# Crystals that contain hydrogen compared by mean nearest-neighbour distance and minimum optical phonon frequency

For 6 crystals that contain hydrogen, mean nearest-neighbour distance and minimum optical phonon frequency were computed using rev-vdW-DF2 in CP2K 2026.2, and the results are collected below. Mean atomic mass follows from the chemical formula alone and is given for comparison.

| crystal | mean nearest-neighbour distance (Å) | mean atomic mass (u) | min. optical phonon at Γ (cm⁻¹) |
|---|---|---|---|
| SiH2S (P4/mmm) | 1.8073 | 16 | -112 |
| TiH2 (fluorite) | 1.9053 | 17 | 1110 |
| SiH2Se (P4/mmm) | 1.8715 | 27 | -44 |
| SiTeH2 (P4/mmm) | 1.9676 | 39 | 39 |
| LaH2 (fluorite) | 2.4428 | 47 | 801 |
| SrAlGeH (P3m1) | 2.1361 | 47 | 122 |

The minimum optical phonon frequency ranges from -112 cm⁻¹ for SiH2S to 1110 cm⁻¹ for TiH2. Sorting by mean nearest-neighbour distance puts the crystals roughly, but not strictly, in order of rising minimum optical phonon frequency. Compare SrAlGeH with TiH2. The mean nearest-neighbour distance of SrAlGeH is 2.1361 Å, that of TiH2 1.9053 Å, and yet the minimum optical phonon frequency of SrAlGeH (122 cm⁻¹) is lower than that of TiH2 (1110 cm⁻¹). Averaged over the 3 crystals that contain silicon, the minimum optical phonon frequency is -39 cm⁻¹, against 678 cm⁻¹ for the rest. Negative values in the phonon frequencies below are imaginary frequencies written with a minus sign. Where one appears, the structure is not stable as given.